**Crystals that contain tantalum: volume per atom and density**

For 11 crystals that contain tantalum, the table gives the volume per atom and density that r2SCAN+SOC calculations in the unnamed plane-wave code yield.

```
crystal,structure,volume per atom (Å³),density (g/cm³)
ZrTaC2,P-3m1,12.0,10.24
TaNbN2,Pmma,10.6,11.80
NaTaO3,cubic perovskite,12.3,6.82
Ta3Au,Pm-3n,17.6,17.44
Ta2Nb2CN3,P3m1,11.0,11.33
TaNb2W5,I4/mmm,16.6,16.11
Ti3TaAl2N2,P3m1,13.2,6.37
TaAl2,P6_222,16.6,7.85
HfTaNbC3,Imm2,11.5,11.71
ZrTaAlC,P6_3mc,15.6,8.27
TaNb5,F-43m,18.6,9.60
```

In this table, the density and the volume per atom show no clear relation. Density equals the mean atomic mass divided by the volume per atom. With the mass in u and the volume in Å³, multiplying by 1.6605 gives the density in g/cm³. On average, the density is 7.50 g/cm³ for the 3 crystals that contain aluminium and 11.88 g/cm³ for the rest. These calculations leave open whether every crystal here can be made. Some of them exist only on paper.